## Distance to the site's neighbours and change in volume per atom, point defects in crystals that contain germanium

Distance to the site's neighbours and change in volume per atom of 14 point defects in crystals that contain germanium, from PBEsol calculations in Quantum ESPRESSO.

| crystal | crystal structure | defect | mean distance to neighbours (Å) | change in volume (%) |
|---|---|---|---|---|
| SiGe5N8 | Pm | Al-doped, cell of 28 atoms | 1.8425 | 0.33 |
| Si3Ge3N8 | P-6 | O-doped, cell of 28 atoms | 1.8810 | 1.43 |
| ZrHfGe2S8 | P422 | 6.25% N | 1.8828 | −2.74 |
| Si3GeC2 | C222_1 | N-doped, cell of 24 atoms | 1.9378 | −0.74 |
| Si3GeO8 | Immm | Bi-doped, cell of 36 atoms | 2.1004 | 7.28 |
| Si5Ge3 | P-43m | Ga-doped, cell of 32 atoms | 2.4125 | 0.38 |
| SiGe3 | P6_3mc | Ga-doped, cell of 32 atoms | 2.4165 | −0.07 |
| SiGe4Sn3 | P-43m | Al-doped, cell of 32 atoms | 2.5058 | 0.54 |
| Si2GeSn | R3m | Mg-doped, cell of 28 atoms | 2.5402 | −1.06 |
| CsGeI2Br | Pmm2 | 25% Se | 2.5791 | −2.55 |
| CdCu2GeS4 | Pmn2_1 | 12.5% Br | 2.6861 | 5.17 |
| LiGe | I4_1/amd | 16.7% Si | 2.7455 | −1.58 |
| Mg2Ge | antifluorite | P-doped, cell of 24 atoms | 2.7770 | −1.08 |
| HfTiGe2 | Pmma | 12.5% Zr | 2.9167 | 0.11 |

Bi-doped Si3GeO8 has the largest change in volume per atom (7.28 %), and ZrHfGe2S8 with 6.25% N has the smallest change in volume per atom (−2.74 %). In this table, distance to the site's neighbours does not follow change in volume per atom in any clear way.